Mean nearest-neighbour distance, surface energy and electron affinity of films that contain oxygen

For this exercise we computed the mean nearest-neighbour distance, surface energy and electron affinity of 8 films that contain oxygen with optB88-vdW, using SIESTA, and collected the results in the following table.

| crystal | crystal structure | film | mean nearest-neighbour distance (Å) | surface energy (J/m²) | electron affinity (eV) |
|---|---|---|---|---|---|
| Cd2SnO4(010) | Pbam | 5.1 Å | 2.136 | 1.2 | 5.1 |
| CdSnO3(100) | C2/m | 5.8 Å | 2.128 | 0.8 | 6.1 |
| ZrO2(001) | I4_1/amd | 8.0 Å | 2.087 | 1.4 | 2.8 |
| HfO2(010) | P2_12_12 | 7.7 Å | 2.008 | 2.9 | 1.6 |
| Rh2O3(0001) | R-3c | 9.2 Å | 1.997 | 1.6 | 4.7 |
| CuAgO(100) | P4_322 | 4.4 Å | 1.939 | 0.9 | 5.1 |
| ZnO(10-10) | wurtzite | 8.5 Å | 1.926 | 1.3 | 4.6 |
| SiO2(100) | P4_2/mnm | 10.6 Å | 1.761 | 1.6 | 4.4 |

As a rule, though not without exceptions, the crystals whose surface energy is higher are those whose electron affinity is smaller. Not every pair follows the trend. Compare Rh2O3(0001) and ZrO2(001): the surface energy is 1.6 J/m² for Rh2O3(0001) and 1.4 J/m² for ZrO2(001), while the electron affinity is 4.7 eV and 2.8 eV, so here the electron affinity is larger for the crystal whose surface energy is higher. The electron affinity is largest for CdSnO3(100), at 6.1 eV, and smallest for HfO2(010), at 1.6 eV.